Calculated band gaps for crystals of space group Pmm2

For 6 crystals of space group Pmm2, band gaps were calculated with revPBE using VASP. The results are listed below. Structural relaxation was done separately, with PBE, before these runs. The mean atomic mass needs no calculation. It is fixed by the formula.

\begin{tabular}{lrr}
\hline
crystal & mean atomic mass (u) & band gap (eV) \\
\hline
Zr3HfO8 & 48 & 4.166 \\
Zr3HfS8 & 59 & 0.911 \\
Zr3HfSe8 & 90 & 0.447 \\
InCu6Sn & 77 & 0.000 \\
Cd3Pt3Sn2 & 145 & 0.000 \\
InAg6Sn & 110 & 0.000 \\
\hline
\end{tabular}

Mean atomic mass and band gap tend to move in opposite directions: where mean atomic mass is higher, band gap is usually smaller. Zr3HfSe8 and InCu6Sn do not fit this pattern. Mean atomic mass is higher for Zr3HfSe8 (90 u against 77 u), while its band gap is larger (0.447 eV against 0.000 eV).